### Change in volume per atom and distance to the site's neighbours calculated for point defects in crystals that contain oxygen

For each of 14 point defects in crystals that contain oxygen, the following table gives the change in volume per atom and distance to the site's neighbours as calculated with PET-OMat-S in UPET 0.3.1.

| crystal | crystal structure | defect | change in volume (%) | mean distance to neighbours (Å) |
|---|---|---|---|---|
| LuYSi2O7 | C2 | 4.76% N | 0.233 | 1.70 |
| Li4GeO4 | Cmcm | V-doped, cell of 36 atoms | 0.733 | 1.83 |
| CdSiO3 | R32 | Li-doped, cell of 40 atoms | -1.350 | 1.90 |
| Ag5Pb2O6 | P-31m | 25% Al | -6.751 | 1.99 |
| TaAgO3 | R-3c | Mo-doped, cell of 40 atoms | -0.362 | 2.00 |
| La2TiBiO6 | R3 | Zr-doped, cell of 40 atoms | 0.938 | 2.04 |
| Rh2O3 | R-3c | 16.7% P | 9.099 | 2.18 |
| ZrHfO4 | P-4m2 | 6.25% F | 0.308 | 2.20 |
| LiTaO3 | R3c | Ge-doped, cell of 40 atoms | 3.266 | 2.31 |
| HfSiO4 | I4_1/amd | Cd-doped, cell of 36 atoms | 2.016 | 2.34 |
| MgZnO2 | R3m | P-doped, +3% biaxial strain in the (0001) plane, cell of 28 atoms | 2.628 | 2.39 |
| Y2Ge2O7 | C2/m | Ca-doped, cell of 33 atoms | 0.684 | 2.43 |
| Ta2O5 | Pmmn | 10% Cl | 8.556 | 2.53 |
| BaZr2PbO6 | Pmm2 | 8.33% Cl | 4.630 | 2.55 |

With 9.099 %, Rh2O3 with 16.7% P shows the largest change in volume per atom in the table, while the smallest change in volume per atom, -6.751 %, belongs to Ag5Pb2O6 with 25% Al. In most cases, a larger change in volume per atom goes together with a larger distance to the site's neighbours. One deviation concerns Rh2O3 with 16.7% P and Ca-doped Y2Ge2O7, where the change in volume per atom is larger for Rh2O3 with 16.7% P (9.099 %, compared with 0.684 % for Ca-doped Y2Ge2O7) but the distance to the site's neighbours of Rh2O3 with 16.7% P (2.18 Å) is smaller than that of Ca-doped Y2Ge2O7 (2.43 Å).